**Films with (100) faces, mean nearest-neighbour distance and surface energy**

The table lists mean nearest-neighbour distance and surface energy for 8 films with (100) faces, all computed with MACE-MPA-0 in MACE 0.3.16.

```
crystal         crystal structure    film  mean nearest-neighbour distance (Å)  surface energy (J/m²)
MgZnO2(100)                Pmn2_1   5.0 Å                               1.9273                   1.16
NaCuO2(100)                  C2/m  11.5 Å                               1.9833                   0.25
HfO2(100)                P4_2/mnm   9.7 Å                               2.0192                   1.12
WMo3N2(100)                  Imm2   4.2 Å                               2.0774                   2.02
ZrCoNiSi2(100)              I-4m2   5.6 Å                               2.3466                   2.15
ThCo2Si2(100)              I4/mmm   6.0 Å                               2.3967                   1.74
ScIrSi3(100)                 I4mm   6.1 Å                               2.4407                   1.19
TiW(100)                     Cmmm   7.8 Å                               2.6926                   2.47
```

TiW(100) has the largest mean nearest-neighbour distance (2.6926 Å), MgZnO2(100) the smallest (1.9273 Å). Where the mean nearest-neighbour distance is larger, the surface energy is mostly higher as well. ScIrSi3(100) breaks the pattern relative to WMo3N2(100), with a larger mean nearest-neighbour distance (2.4407 Å vs 2.0774 Å) but a lower surface energy (1.19 J/m² vs 2.02 J/m²).